**Densities of crystals of space group I4_1md**

This table gathers calculated densities for 14 crystals of space group I4_1md. The calculations were done in UPET 0.3.1 with PET-MAD-S 1.6+D3(BJ). The column with the mean atomic mass needs no calculation, since the formula fixes it.

| crystal | density (g/cm³) | mean atomic mass (u) |
|---|---|---|
| TaN | 15.24 | 97.5 |
| TaAs | 12.48 | 127.9 |
| TaP | 11.42 | 106.0 |
| NbN | 8.22 | 53.5 |
| NbAs | 8.08 | 83.9 |
| HfSiO4 | 7.43 | 45.1 |
| LaAgSeO | 7.09 | 85.4 |
| NbP | 6.55 | 61.9 |
| SnSiO4 | 5.90 | 35.1 |
| SiGeO4 | 5.37 | 27.5 |
| NbNO | 5.26 | 41.0 |
| Ba2S3 | 4.29 | 74.2 |
| MgZnF4 | 4.14 | 27.6 |
| CaMgF4 | 2.96 | 23.4 |

As a rule of thumb for this table, the mean atomic mass is higher in crystals whose density is higher. The tendency does not hold everywhere. Compare NbN and LaAgSeO: the density is 8.22 g/cm³ for NbN and 7.09 g/cm³ for LaAgSeO, while the mean atomic mass is 53.5 u for NbN and 85.4 u for LaAgSeO, so the mean atomic mass of NbN is lower. The lower density of LaAgSeO compared with NbN comes from the space its atoms occupy. Its volume per atom is 20.001 Å³, against 10.793 Å³ for NbN, and since density is the mean atomic mass over the volume per atom, this outweighs the heavier atoms of LaAgSeO. Of the crystals in the table, TaN has the highest density, at 15.24 g/cm³, and CaMgF4 has the lowest density, at 2.96 g/cm³.